## Volume per atom and density of states near the Fermi level calculated for crystals of two elements

We calculated the volume per atom and density of states near the Fermi level of 13 crystals of two elements with SCAN, using VASP, and collect the results in the table below.

| crystal | volume per atom (Å³) | DOS within 0.2 eV of the Fermi level (states/eV per atom) |
|---|---|---|
| Ni3Pt (Cu3Au type) | 11.59 | 1.18 |
| TiC2 (P6/mmm) | 7.92 | 0.26 |
| RuSi2 (fluorite) | 14.78 | 0.70 |
| MgGa3 (Cu3Au type) | 17.36 | 0.32 |
| NiSn (NiAs type) | 16.79 | 0.49 |
| FeCo3 (Cmmm) | 10.96 | 0.55 |
| P2Te (P6_3/mmc) | 25.41 | 0.53 |
| TaCo3 (Cu3Au type) | 11.50 | 0.63 |
| AuPb2 (I4/mcm) | 25.61 | 0.35 |
| InBi (NiAs type) | 30.57 | 0.56 |
| TiSe2 (P4_2/mnm) | 22.66 | 0.13 |
| Ag2Au3 (P4/mmm) | 17.16 | 0.26 |
| ZrC (rock salt) | 13.03 | 0.14 |

- With a density of states near the Fermi level of 1.18 states/eV per atom, Ni3Pt stands at the upper end of the range, while TiSe2, at 0.13 states/eV per atom, marks the lower end.
- Across the crystals listed, the volume per atom gives no reliable indication of the density of states near the Fermi level.
- A comparison of Ni3Pt and TaCo3 reveals a clear difference in density of states near the Fermi level (1.18 states/eV per atom and 0.63 states/eV per atom) despite nearly equal values of the volume per atom (11.59 Å³ and 11.50 Å³).